Table of shear modulus, elastic constant C33 and Drude plasma energy for crystals of space group P3m1

All values in the table were calculated with PBE using VASP 6.6.1. They cover the shear modulus, elastic constant C33 and Drude plasma energy of 8 crystals of space group P3m1.

\begin{tabular}{lrrr}
\hline
crystal & shear modulus (GPa) & C33 (GPa) & Drude plasma energy (eV) \\
\hline
Nb2CO & 43.7 & 408.45 & 2.0 \\
HfMoC & 59.1 & 384.05 & 2.2 \\
WMoN2 & 74.5 & 626.69 & 5.0 \\
TaNbN & 120.3 & 416.81 & 5.9 \\
Al3PN2 & 60.7 & 305.03 & 2.3 \\
AlWN2 & 103.7 & 551.35 & 3.4 \\
Al3NiCu & 80.7 & 271.63 & 5.6 \\
NbSiC2 & 75.6 & 373.58 & 4.0 \\
\hline
\end{tabular}

A higher shear modulus mostly goes with a higher Drude plasma energy. Compare AlWN2 and WMoN2: shear modulus 103.7 GPa and 74.5 GPa, Drude plasma energy 3.4 eV and 5.0 eV. Despite the higher shear modulus, AlWN2 has the lower Drude plasma energy. TaNbN marks the upper end of the Drude plasma energy range with 5.9 eV, and Nb2CO the lower end with 2.0 eV. Splitting the table into the 3 crystals that contain carbon and the rest gives mean Drude plasma energies of 2.7 eV and 4.4 eV.